**Crystals of three elements, calculated extinction coefficient at 193 nm, refractive index at 193 nm and reflectance at 589 nm**

The table lists extinction coefficient at 193 nm, refractive index at 193 nm and reflectance at 589 nm for 8 crystals of three elements, calculated with r2SCAN (shifted to the G0W0@HSE06 gap) in VASP.

| crystal | structure | extinction coefficient at 193 nm | refractive index at 193 nm | reflectance at 589 nm (%) |
|---|---|---|---|---|
| LaSeO | Cmce | 1.060 | 2.234 | 18.86 |
| Ge2PN3 | P2_1 | 1.719 | 2.490 | 26.20 |
| TiSnO3 | P4mm | 0.963 | 2.867 | 16.57 |
| TiGeO4 | I-4 | 0.000 | 1.676 | 4.16 |
| SiC2N4 | Pn-3m | 0.000 | 1.786 | 4.22 |
| SiGeO4 | I-4 | 0.000 | 1.528 | 3.40 |
| Ge3Te2Se | I4/mmm | 1.211 | 1.324 | 74.99 |
| CaAg2S2 | P-3m1 | 1.534 | 2.630 | 20.83 |

In most cases a crystal with a higher reflectance at 589 nm also has a higher extinction coefficient at 193 nm. The trend does not hold for Ge3Te2Se and Ge2PN3. Ge3Te2Se has the higher reflectance at 589 nm, 74.99 % against 26.20 %, but its extinction coefficient at 193 nm is lower, 1.211 against 1.719.